**Computed values of substitution energy and maximum gap near the Fermi level for sulfur-doped crystals**

For 14 sulfur-doped crystals, the table gives the substitution energy and maximum gap near the Fermi level as calculated with PBEsol in VASP.

```
crystal     crystal structure                                                              defect  substitution energy (eV)  max. gap near the Fermi level (eV)
GaB2N3                   Imm2                                           S-doped, cell of 30 atoms                     4.422                                 2.0
Ti4Bi2O11                C2/m                                           S-doped, cell of 34 atoms                     4.143                                 2.1
LuVO4                I4_1/amd                                           S-doped, cell of 36 atoms                     3.984                                 2.2
Al2GaN3                I4/mmm                                           S-doped, cell of 30 atoms                     3.702                                 1.6
Cs2LiInCl4               P4mm                                           S-doped, cell of 32 atoms                     3.453                                 2.7
GaN                  wurtzite                                           S-doped, cell of 36 atoms                     2.429                                 1.7
InAgSe2O8                C2/m                                           S-doped, cell of 48 atoms                     1.559                                 0.8
SiGe                    I-4m2  S-doped, −0.8% biaxial strain in the (001) plane, cell of 30 atoms                     1.115                                 0.3
ZnHgO2                   P3m1                                           S-doped, cell of 36 atoms                     0.853                                 0.4
ScGa2InN4                  Pm                                           S-doped, cell of 32 atoms                     0.774                                 1.2
Ga5BP6                   P3m1                                           S-doped, cell of 36 atoms                     0.397                                 0.5
In2CdSe4                P-42m                                           S-doped, cell of 28 atoms                    -0.079                                 0.9
FeSe2                    Pnnm                                           S-doped, cell of 24 atoms                    -0.202                                 0.3
KNaMg2As2                Pmm2  S-doped, −1.5% biaxial strain in the (100) plane, cell of 24 atoms                    -0.397                                 0.8
```

On the whole, a larger maximum gap near the Fermi level goes with a higher substitution energy. S-doped In2CdSe4 and S-doped SiGe go against this tendency: S-doped In2CdSe4 has the larger maximum gap near the Fermi level of the two (0.9 eV against 0.3 eV), yet its substitution energy, -0.079 eV, is lower than that of S-doped SiGe, 1.115 eV.

The defects carry no charge, and atoms removed or added are exchanged with the pure elements.